Point defects in crystals that contain tantalum: calculated change in volume per atom and distance to the site's neighbours

The values in the table were obtained from SevenNet-0 calculations in SevenNet 0.13.0 and cover the change in volume per atom and distance to the site's neighbours of 8 point defects in crystals that contain tantalum.

<table>
<tr><th>crystal</th><th>crystal structure</th><th>defect</th><th>change in volume (%)</th><th>mean distance to neighbours (Å)</th></tr>
<tr><td>TaNb3N4</td><td>Pmm2</td><td>8.33% V</td><td>-0.8</td><td>2.24</td></tr>
<tr><td>Ta3NbO10</td><td>Pm</td><td>5% N</td><td>0.1</td><td>1.90</td></tr>
<tr><td>TiTa3C4</td><td>C2/m</td><td>6.25% S</td><td>2.5</td><td>2.45</td></tr>
<tr><td>YTaSi2</td><td>Pmc2_1</td><td>12.5% Hf</td><td>0.9</td><td>2.83</td></tr>
<tr><td>TaMoN2</td><td>P-3m1</td><td>Mn-doped, cell of 36 atoms</td><td>0.1</td><td>2.20</td></tr>
<tr><td>ScTaO4</td><td>P2/c</td><td>Mo-doped, cell of 24 atoms</td><td>-0.3</td><td>2.01</td></tr>
<tr><td>Ta2O5</td><td>Cmmm</td><td>W-doped, cell of 28 atoms</td><td>0.1</td><td>2.00</td></tr>
<tr><td>Ta3Ga2</td><td>P4/mbm</td><td>25% Si</td><td>-1.5</td><td>2.62</td></tr>
</table>

Of the crystals in the table, YTaSi2 with 12.5% Hf had the largest distance to the site's neighbours, at 2.83 Å, and Ta3NbO10 with 5% N the smallest distance to the site's neighbours, at 1.90 Å. No clear connection between the distance to the site's neighbours and the change in volume per atom was found in this set. A mean distance to the site's neighbours of 1.97 Å was found for the 3 crystals that contain oxygen, and one of 2.47 Å for all others.